## Energy above the bulk, minimum direct gap and mean nearest-neighbour distance in single layers, calculated values

The table holds 18 single layers. It lists their energy above the bulk, minimum direct gap and mean nearest-neighbour distance. VASP was used to compute these with rev-vdW-DF2.

```
crystal      energy above the bulk (J/m²)  minimum direct gap (eV)  mean nearest-neighbour distance (Å)
Ga2InSe3                              0.3                     1.72                                 2.52
Ga4TeSeS2                             0.3                     1.26                                 2.45
GaInS3                                0.3                     2.00                                 2.35
ZnSnSeS                               0.3                     2.05                                 2.50
HfSnS4                                0.3                     0.93                                 2.56
ScSiTe3                               0.3                     0.96                                 2.57
GeSn2Se6                              0.3                     0.32                                 2.65
ZrSe3                                 0.3                     0.57                                 2.57
Sb4Te5Se                              0.4                     0.87                                 3.01
PtMoSnSe6                             0.4                     0.48                                 2.53
Ge2Sb4Te7Se                           0.4                     0.65                                 2.94
SnSb2Te2Se2                           0.4                     0.48                                 2.94
ScGeBiTe4                             0.4                     0.92                                 2.96
Ge4TeSe3                              0.4                     1.01                                 2.58
ZrSO                                  0.4                     2.06                                 2.28
Ge3SnSe4                              0.4                     1.15                                 2.58
Sn4SeS3                               0.5                     1.12                                 2.65
SnSO4                                 0.6                     4.41                                 1.61
```

Of all crystals here, SnSO4 has the largest minimum direct gap. Its value is 4.41 eV. The smallest minimum direct gap is that of GeSn2Se6, at 0.32 eV. Crystals with a larger mean nearest-neighbour distance mostly have a smaller minimum direct gap. This is a tendency, not a strict rule. Compare Sn4SeS3 with PtMoSnSe6. The mean nearest-neighbour distance is larger for Sn4SeS3, at 2.65 Å against 2.53 Å. The minimum direct gap of Sn4SeS3, 1.12 eV, is nevertheless larger than that of PtMoSnSe6, 0.48 eV. Consider the 7 crystals that contain sulfur. On average their minimum direct gap is 1.98 eV. The other crystals average 0.83 eV.